**Elastic constant C13, entropy at 298 K and Debye temperature of crystals that contain strontium**

Using UPET 0.3.1, the elastic constant C13, entropy at 298 K and Debye temperature were calculated at the PET-OMAD-S level for 7 crystals that contain strontium, and the values are summarised in the following table. It should be borne in mind that the mean atomic mass is determined by the formula and not by the calculations.

```
crystal            mean atomic mass (u)  C13 (GPa)  entropy at 298 K (J/(K·mol of atoms))  elastic Debye temperature (K)
SrAuSb (P6_3/mmc)                   135      24.11                                  47.58                          212.3
SrCu2Se2 (I4/mmm)                    75      44.66                                  42.52                          242.0
Sr2H2BrCl (P4mm)                     49      28.44                                  28.39                          278.1
SrGaGeH (P3m1)                       58      25.28                                  29.74                          314.4
SrGa4 (Fmmm)                         73      35.82                                  40.46                          197.7
SrCd2As2 (P-3m1)                     92      29.90                                  42.27                          244.1
SrRh2P2 (I4/mmm)                     71      49.50                                  32.12                          299.9
```

At 314.4 K, the Debye temperature of SrGaGeH is the highest in the set. The lowest value, 197.7 K, belongs to SrGa4. A higher entropy at 298 K is, on the whole, accompanied by a lower Debye temperature. This tendency is not without exceptions. SrCu2Se2 has a higher entropy at 298 K than SrGa4 (42.52 J/(K·mol of atoms) against 40.46 J/(K·mol of atoms)), yet its Debye temperature is higher (242.0 K against 197.7 K).